Computed effective hole mass, band gap and effective electron mass for crystals that contain indium

Here are 9 crystals that contain indium, each with its effective hole mass, band gap and effective electron mass. The numbers come from calculations with PBEsol, run in VASP 6.6.1.

```
crystal             hole mass (mₑ)  band gap (eV)  electron mass (mₑ)
GaIn4BP6 (Cm)                0.133          0.415                0.14
GaIn2P3 (I-4m2)              0.143          0.764                0.07
Al3In3SbAs4P (Cm)            0.172          0.638                0.07
AlGaIn2P4 (P-42m)            0.208          1.186                0.19
Al2In3N5 (I-4m2)             0.221          0.491                0.09
YInPb2Se5 (Cmc2_1)           0.408          1.256                0.26
GaInS3 (R-3)                 0.615          0.479                0.07
Sc2InN3 (P3m1)               0.666          1.676                0.27
NaInS2 (Pna2_1)              0.733          2.080                0.28
```

NaInS2 has the largest band gap in the table. The smallest belongs to GaIn4BP6. The effective electron mass and the band gap mostly move together. A larger effective electron mass usually comes with a larger band gap. Compare GaIn4BP6 with GaIn2P3. The effective electron mass is 0.14 mₑ for GaIn4BP6 and 0.07 mₑ for GaIn2P3. The band gap is 0.415 eV for GaIn4BP6 and 0.764 eV for GaIn2P3. So GaIn4BP6 has the larger effective electron mass but the smaller band gap. Among the crystals, 4 contain gallium. Their mean band gap is 0.711 eV, compared with 1.228 eV for the others.